**Net spin moment per atom, density of states near the Fermi level and degree of spin polarisation near the Fermi level computed for crystals that contain iron**

The table below gives the net spin moment per atom, density of states near the Fermi level and degree of spin polarisation near the Fermi level of 9 crystals that contain iron. All values come from PBE+rVV10L calculations carried out in VASP 6.6.1. The geometries rest on PBE, with which we relax each crystal before the calculations reported here.

| crystal | structure | net moment per atom (μB) | DOS within 0.2 eV of the Fermi level (states/eV per atom) | degree of spin polarisation (%) |
|---|---|---|---|---|
| Mn6FeIrN2 | Fm-3m | 0.508 | 1.25 | 10.18 |
| HfTiFe2H2 | Amm2 | 0.076 | 0.76 | 13.13 |
| ZrTiFe2H2 | Amm2 | 0.098 | 0.76 | 17.67 |
| CrFeBP | Pmn2_1 | 0.461 | 0.60 | 35.20 |
| FeCu4 | R-3m | 0.511 | 0.52 | 36.39 |
| Fe2Ni5Ir | I4/mmm | 1.198 | 0.87 | 36.62 |
| La2AlFeO6 | P4/mmm | 0.231 | 0.27 | 56.91 |
| MnFeO3 | R-3 | 0.200 | 0.38 | 99.99 |
| TiFeO3 | R-3 | 0.800 | 0.44 | 100.00 |

On the whole, the density of states near the Fermi level falls as the degree of spin polarisation near the Fermi level rises, although the trend admits exceptions. One exception concerns Fe2Ni5Ir and CrFeBP: Fe2Ni5Ir has the higher degree of spin polarisation near the Fermi level, 36.62 % compared with 35.20 %, but its density of states near the Fermi level, 0.87 states/eV per atom, is higher than the 0.60 states/eV per atom of CrFeBP. Averaged over the 3 crystals that contain oxygen, the density of states near the Fermi level is 0.36 states/eV per atom. For the rest of the table it is 0.79 states/eV per atom.